## Crystals of space group Pmm2 and their calculated lattice parameter c and formation energy

For 6 crystals of space group Pmm2, the lattice parameter c and formation energy listed here were obtained from calculations with BLYP, carried out in SIESTA 5.4.2.

\begin{tabular}{lrr}
\hline
crystal & c (Å) & formation energy (eV/atom) \\
\hline
ZrHClO & 5.695 & -1.393 \\
SnHClO & 5.510 & -1.031 \\
CoRu3 & 4.694 & 0.074 \\
CaHf2PbO6 & 4.304 & -3.127 \\
TiHClO & 5.632 & -1.404 \\
HfHClO & 5.773 & -1.224 \\
\hline
\end{tabular}

Of the crystals in the table, HfHClO has the largest lattice parameter c, at 5.773 Å, and CaHf2PbO6 the smallest, at 4.304 Å. Within this set of crystals, the lattice parameter c shows no evident dependence on the formation energy. A steady rise in the lattice parameter c is seen as one element moves down its group: TiHClO 5.632 Å, ZrHClO 5.695 Å, HfHClO 5.773 Å.

Calculations of this kind do not show whether all of these crystals can be made, and some of them exist only on paper.